### Computed volume per atom and density of crystals that contain gold

This table collects calculated volume per atom and density for 10 crystals that contain gold. The method throughout is PBEsol, and the program is GPAW.

| crystal | structure | volume per atom (Å³) | density (g/cm³) |
|---|---|---|---|
| Au8S | Immm | 18.75 | 15.823 |
| Al2GaAu3Te6 | Cm | 30.19 | 6.784 |
| ZnNiAuPt | F-43m | 13.90 | 15.411 |
| BaAlAuH6 | F-43m | 12.66 | 5.355 |
| LuAuSn | P6_3mc | 22.06 | 12.309 |
| Au2O3 | Fdd2 | 13.41 | 10.948 |
| In4Au | I4_1/a | 23.88 | 9.126 |
| Ag5AuSn6 | P-3m1 | 22.40 | 8.948 |
| Au2PbO4 | I4_1/a | 14.25 | 11.071 |
| Ag2AuSn | Ama2 | 18.31 | 12.049 |

For these crystals the volume per atom and the density appear unrelated, at least in any way that is clear from the table. All densities here follow from one relation: the mean atomic mass over the volume per atom. If the mass is in u and the volume in Å³, the factor 1.6605 converts the result to g/cm³. Of the crystals listed, Al2GaAu3Te6 has the largest volume per atom, at 30.19 Å³, and BaAlAuH6 has the smallest volume per atom, at 12.66 Å³.